Comparing crystals that contain nitrogen by band gaps

Using LDA (VWN) in FLEUR, we calculated the band gaps of 12 crystals that contain nitrogen, and the results are collected in the table below. Before any of these values were calculated, the structures were relaxed using r2SCAN. The mean atomic mass needs no calculation of this kind, as it follows from the formula alone.

| crystal | mean atomic mass (u) | band gap (eV) |
|---|---|---|
| ZrTi3N4 (Pmmm) | 36.36 | 0.00 |
| TiMoCN (R3m) | 42.46 | 0.00 |
| Ta2Nb2CN3 (Cm) | 75.22 | 0.00 |
| Zr6CN3 (R3) | 60.14 | 0.00 |
| Ba3AgN (P6_3/mmc) | 106.77 | 0.00 |
| Sc2AlN3 (Immm) | 26.49 | 0.37 |
| Sc2InN3 (P-3m1) | 41.13 | 0.91 |
| Zr2N2O (I4/mmm) | 45.29 | 1.51 |
| SiCN2 (Pmn2_1) | 17.03 | 1.58 |
| Al5InN6 (P4/mmm) | 27.81 | 2.03 |
| AlGa2N3 (Imm2) | 34.74 | 2.51 |
| AlN (rock salt) | 20.49 | 4.45 |

On the whole, crystals with a larger band gap have a lower mean atomic mass, though the rule is not strict. The trend is not without exceptions. The band gap of Zr2N2O is larger than that of ZrTi3N4, 1.51 eV compared with 0.00 eV, but the mean atomic mass of Zr2N2O is higher: 45.29 u against 36.36 u.